### Change in volume per atom and distance to the site's neighbours for a set of point defects in crystals that contain zinc

The change in volume per atom and distance to the site's neighbours listed here for 10 point defects in crystals that contain zinc are calculated values. We obtained them with PET-OMat-S in UPET.

```
crystal     crystal structure                                            defect  change in volume (%)  mean distance to neighbours (Å)
ZnAl6                    R-3m                        Fe-doped, cell of 28 atoms                 −2.71                           2.7601
HfZn2             cubic Laves                        Mo-doped, cell of 24 atoms                 −2.03                           3.0176
Zn3HgSe2S2               Amm2                                          12.5% Sb                  2.42                           2.5945
MgZn3Cd2O6                 R3                         Y-doped, cell of 24 atoms                  1.16                           2.1771
ZnSe                 wurtzite  8.33% Cu, +2% biaxial strain in the (0001) plane                 −0.36                           2.4371
MgZn3O4                    Pm                                          8.33% Al                  0.08                           1.8133
Mg2Zn3O5                   Cm                                          16.7% Au                  2.25                           2.3102
Zn3Cd2S5                  R3m                        Mg-doped, cell of 30 atoms                  0.94                           2.4781
ZnGeO3                    R-3                                           12.5% B                 −0.40                           2.1660
ZnCdSeS                  P3m1                        Al-doped, cell of 36 atoms                  0.25                           2.3744
```

In this table the change in volume per atom and the distance to the site's neighbours show no clear relation. The largest change in volume per atom here is that of Zn3HgSe2S2 with 12.5% Sb, 2.42 %, and the smallest is that of Fe-doped ZnAl6, −2.71 %. The 3 crystals that contain sulfur have a mean change in volume per atom of 1.20 %. The others have a mean of −0.29 %.